### Table: densities of crystals that contain phosphorus

Here are densities for 18 crystals that contain phosphorus. None of these are measured. They were calculated with PBEsol in VASP 6.6.1. Note on the mass column: it is taken from the formula, not from the calculations.

<table>
<tr><th>crystal</th><th>structure</th><th>density (g/cm³)</th><th>mean atomic mass (u)</th></tr>
<tr><td>Na2PIO8</td><td>P3</td><td>1.601</td><td>27.65</td></tr>
<tr><td>K4PCl</td><td>P-6m2</td><td>2.007</td><td>37.14</td></tr>
<tr><td>Al6Sb2AsP3</td><td>Pm</td><td>3.369</td><td>47.77</td></tr>
<tr><td>ScP</td><td>rock salt</td><td>3.478</td><td>37.97</td></tr>
<tr><td>Be2Si2As3P</td><td>Pm</td><td>3.774</td><td>41.24</td></tr>
<tr><td>AlIn2B2P5</td><td>R3m</td><td>3.876</td><td>43.31</td></tr>
<tr><td>Ca3Zn4P4</td><td>Immm</td><td>4.196</td><td>45.97</td></tr>
<tr><td>Al2Ga2AsPN2</td><td>Pm</td><td>4.321</td><td>40.91</td></tr>
<tr><td>AlGaIn2SbP3</td><td>Pmm2</td><td>4.549</td><td>67.63</td></tr>
<tr><td>B5Sb2P3</td><td>R3m</td><td>4.623</td><td>39.05</td></tr>
<tr><td>K2Hg2SbP</td><td>P-6m2</td><td>5.673</td><td>105.35</td></tr>
<tr><td>AlIn2Bi2P</td><td>I-4m2</td><td>6.220</td><td>117.59</td></tr>
<tr><td>AlGa3Bi3P</td><td>Pmm2</td><td>6.524</td><td>111.76</td></tr>
<tr><td>Ca3Ag2AuSb2P</td><td>Pm</td><td>6.747</td><td>89.72</td></tr>
<tr><td>Hf4P4C</td><td>I4/mmm</td><td>6.809</td><td>94.43</td></tr>
<tr><td>Ni6AsP2</td><td>P-6</td><td>8.052</td><td>54.34</td></tr>
<tr><td>TaNbPN</td><td>P1</td><td>9.938</td><td>79.71</td></tr>
<tr><td>CoIrAsP</td><td>Pmm2</td><td>10.558</td><td>89.26</td></tr>
</table>

As a rule, a higher mean atomic mass comes with a higher density. The rule is not strict. The tendency does not hold for Al6Sb2AsP3 and B5Sb2P3. The mean atomic mass is 47.77 u for Al6Sb2AsP3 and 39.05 u for B5Sb2P3. The density is 3.369 g/cm³ for Al6Sb2AsP3 and 4.623 g/cm³ for B5Sb2P3, so lower for Al6Sb2AsP3. The volume per atom of Al6Sb2AsP3 is 23.544 Å³. For B5Sb2P3 it is 14.027 Å³. This is why Al6Sb2AsP3 is the less dense crystal, even with the heavier atoms. Density depends only on mass and volume per atom.